What follows is a table of distance to the site's neighbours and change in volume per atom for 11 point defects in crystals that contain antimony, all of it calculated with PBEsol in VASP.

| crystal | crystal structure | defect | mean distance to neighbours (Å) | change in volume (%) |
|---|---|---|---|---|
| LaAgSb2 | P4/nmm | 25% Bi | 2.9267 | 1.5 |
| AlIn2Sb3 | I-4m2 | 10% Ge | 2.7205 | -0.3 |
| Nb3Sb | P4_2/mmc | 4.17% Ti, −1.6% biaxial strain in the (001) plane | 3.0076 | -0.2 |
| GaIn3Sb3P | Pmm2 | Hg-doped, cell of 32 atoms | 2.7561 | 0.8 |
| Al2Ga2SbAs3 | P-4m2 | Se-doped, cell of 32 atoms | 2.5645 | -0.7 |
| GaAlSb2 | P3m1 | Ge-doped, cell of 36 atoms | 2.4655 | -1.2 |
| In5BiSb4 | R3m | Pb-doped, cell of 30 atoms | 2.9551 | 1.2 |
| AlGa3Sb4 | R3m | 8.33% Si | 2.6415 | 0.6 |
| Al7GaSb4As4 | Cm | 25% Sn | 2.6589 | 0.0 |
| GaIn5Sb6 | Pm | 20% Sn | 2.8904 | 2.0 |
| GaInSb2 | P3m1 | 16.7% Pb | 2.9593 | 3.3 |

I see a general tendency for the change in volume per atom to be larger when the distance to the site's neighbours is larger. It is a tendency, not a law. The tendency does not hold for Nb3Sb with 4.17% Ti compared with GaIn5Sb6 with 20% Sn. Although the distance to the site's neighbours of Nb3Sb with 4.17% Ti is larger (3.0076 Å against 2.8904 Å), its change in volume per atom, -0.2 %, is smaller than the 2.0 % of GaIn5Sb6 with 20% Sn.

If I separate the 5 crystals that contain aluminium from the others, their mean change in volume per atom comes to -0.3 %, compared with 1.4 %. Of all the crystals in the table, GaInSb2 with 16.7% Pb has the largest change in volume per atom, 3.3 %. The smallest change in volume per atom, -1.2 %, belongs to Ge-doped GaAlSb2. For Pb-doped In5BiSb4 and GaInSb2 with 16.7% Pb, the distances to the site's neighbours of 2.9551 Å and 2.9593 Å are practically the same, while the changes in volume per atom of 1.2 % and 3.3 % differ clearly.